Here are 7 films with (001) faces with their minimum direct gap, ionisation energy and electron affinity. The values come from PBE calculations run in SIESTA. The crystal structures were relaxed with r2SCAN beforehand.

| crystal | crystal structure | film | minimum direct gap (eV) | ionisation energy (eV) | electron affinity (eV) |
|---|---|---|---|---|---|
| NaBrO3(001) | P2_13 | 13.3 Å | 4.430 | 6.5 | 2.095 |
| ZrHfO4(001) | P-42_1m | 19.3 Å | 3.432 | 5.2 | 1.791 |
| HfTiO4(001) | C2/m | 19.6 Å | 3.250 | 6.5 | 3.373 |
| RbBSe3(001) | P2_1/c | 11.9 Å | 1.636 | 4.5 | 2.845 |
| MoPbO4(001) | I4_1/a | 12.0 Å | 2.693 | 6.8 | 4.182 |
| ZrTiO4(001) | P2_1 | 5.1 Å | 2.816 | 4.3 | 1.629 |
| BiS2(001) | C2/m | 4.4 Å | 1.590 | 5.5 | 3.958 |

There is a rough trend. A larger electron affinity usually comes with a higher ionisation energy. BiS2(001) and NaBrO3(001) go against this. BiS2(001) has the larger electron affinity of the two (3.958 eV against 2.095 eV), yet its ionisation energy is lower: 5.5 eV against 6.5 eV.